What follows is a table of 20 crystals of space group I-4m2 together with their Debye temperature, elastic constant C13 and maximum zone-centre phonon frequency without LO shift, each value calculated with MACE-MPA-0 in MACE.

| crystal | elastic Debye temperature (K) | C13 (GPa) | max. phonon at Γ, no LO shift (cm⁻¹) |
|---|---|---|---|
| In3SbAs2 | 196.74 | 39.9 | 200.8 |
| SmGa2FeNi | 226.62 | 65.9 | 219.7 |
| AlIn2Sb2P | 230.01 | 41.9 | 301.9 |
| GaIn2As2P | 254.16 | 50.9 | 305.1 |
| Cu2PtRh | 305.20 | 153.4 | 203.4 |
| AlCu2Pt | 308.71 | 145.0 | 260.8 |
| SnSbO4 | 312.01 | 101.4 | 537.8 |
| Ti3NiPt2Ge3 | 321.46 | 127.5 | 249.6 |
| NbAl2Ir | 329.13 | 155.4 | 315.9 |
| LaGdSi4 | 334.23 | 65.6 | 402.7 |
| Al3Ga4As6P | 336.18 | 59.4 | 392.5 |
| LaGdV2O8 | 382.30 | 81.3 | 852.4 |
| Al5SbAs2P2 | 385.19 | 64.8 | 395.4 |
| ZrNiPtSi2 | 390.74 | 157.0 | 470.6 |
| Al3As2P | 403.98 | 72.3 | 399.5 |
| TaAlO4 | 493.32 | 126.9 | 701.9 |
| HfNbGe2O8 | 513.31 | 138.8 | 831.9 |
| TiMnN | 550.59 | 43.6 | 538.5 |
| Si5GeC4 | 713.44 | 127.6 | 806.3 |
| TaNbB2O8 | 727.58 | 178.0 | 940.2 |

- In general, a higher maximum zone-centre phonon frequency without LO shift goes along with a higher Debye temperature in these crystals, with some exceptions.
- One exception is SnSbO4 compared with Al3Ga4As6P. Although the maximum zone-centre phonon frequency without LO shift of SnSbO4 is higher, at 537.8 cm⁻¹ against 392.5 cm⁻¹, its Debye temperature of 312.01 K is lower than the 336.18 K of Al3Ga4As6P.
- The highest maximum zone-centre phonon frequency without LO shift in this set belongs to TaNbB2O8 (940.2 cm⁻¹), and the lowest maximum zone-centre phonon frequency without LO shift belongs to In3SbAs2 (200.8 cm⁻¹).